### Crystals that contain strontium and their elastic constant C12, static permittivity and shear modulus

For 15 crystals that contain strontium we compute the elastic constant C12, static permittivity and shear modulus with PBE, using VASP, and collect the results in the table below.

| crystal | structure | C12 (GPa) | static relative permittivity | shear modulus (GPa) |
|---|---|---|---|---|
| Sr2HfGeO6 | Fm-3m | 101 | 31.06 | 101 |
| Sr2Ta2O7 | Fd-3m | 101 | 103.36 | 96 |
| Sr2TiSnO6 | Fm-3m | 90 | 55.29 | 92 |
| Sr2HfSnO6 | P4/m | 88 | 41.66 | 91 |
| SrSnO3 | cubic perovskite | 75 | 90.47 | 88 |
| Sr2CaO3 | P-3m1 | 52 | 19.46 | 59 |
| Sr3CaPtO6 | R-3c | 67 | 14.32 | 55 |
| SrCa2F6 | I4/mmm | 61 | 8.45 | 35 |
| SrMgS2 | R-3m | 41 | 14.66 | 33 |
| SrF2 | fluorite | 40 | 7.58 | 32 |
| BaSr3F8 | Pm-3m | 40 | 8.06 | 29 |
| SrSe | rock salt | 15 | 11.90 | 27 |
| BaSrSO | R3m | 49 | 23.97 | 22 |
| SrCl2 | fluorite | 17 | 8.49 | 13 |
| SrLi3ScTe4 | P-43m | 23 | 9.83 | 7 |

The static permittivity and the elastic constant C12 largely move together: where the static permittivity is higher, the elastic constant C12 is usually higher too. SrSe and SrF2 depart from the trend. With a static permittivity of 11.90, SrSe exceeds SrF2 (7.58), yet the elastic constant C12 of SrSe, 15 GPa, is lower than that of SrF2, 40 GPa. If we separate the 3 crystals that contain tin from the rest, their mean static permittivity is 62.47, against 21.76 for the remainder. For the static permittivity, Sr2Ta2O7 marks the upper end of the table at 103.36, and SrF2 marks the lower end at 7.58.